Calculated maximum shift of a host atom, defect formation energy and maximum atomic spin moment of point defects in crystals that contain fluorine

The table below lists the maximum shift of a host atom, defect formation energy and maximum atomic spin moment of 8 point defects in crystals that contain fluorine. All values were calculated with PBE in GPAW.

```
crystal    crystal structure                                                                      defect  max. shift of a host atom (Å)  defect formation energy (eV)  max. spin moment of an atom (μB)
KBiF6                   Ia-3                                                 K vacancy, cell of 31 atoms                           0.12                         7.814                             0.058
AlF3                    Cmcm                                   F vacancy (site 2 of 4), cell of 23 atoms                           0.11                         6.654                             0.097
CdF2                       –                                         Cd vacancy, sheet, cell of 35 atoms                           0.32                         1.319                             0.118
BaSr3F8                Pm-3m                                            H interstitial, cell of 25 atoms                           0.02                         2.421                             0.256
Na5AgF6                 P2/m                                  Na vacancy (site 3 of 3), cell of 23 atoms                           0.27                         4.053                             0.307
K2TiF6                 P-3m1                                           Ti interstitial, cell of 28 atoms                           0.20                         1.141                             0.506
NaBiBr2F2               P4mm  Br-on-Na antisite, +2% biaxial strain in the (001) plane, cell of 24 atoms                           0.33                         5.231                             0.707
MnZnF4                  Cmmm                         F vacancy (next to 2 Mn and 1 Zn), cell of 23 atoms                           0.88                         4.785                             4.461
```

Crystals with a larger maximum shift of a host atom mostly have a larger maximum atomic spin moment as well. The K vacancy in KBiF6 and the H interstitial in BaSr3F8 go against this. With 0.12 Å, the K vacancy in KBiF6 has the larger maximum shift of a host atom (for the H interstitial in BaSr3F8 it is 0.02 Å), but the maximum atomic spin moment of the K vacancy in KBiF6, 0.058 μB, is smaller than that of the H interstitial in BaSr3F8, 0.256 μB. Of all the crystals in the table, the F vacancy in MnZnF4 has the largest maximum shift of a host atom, 0.88 Å, and the H interstitial in BaSr3F8 has the smallest, 0.02 Å.

The defects are neutral. Their energies assume that atoms are exchanged with the pure elements.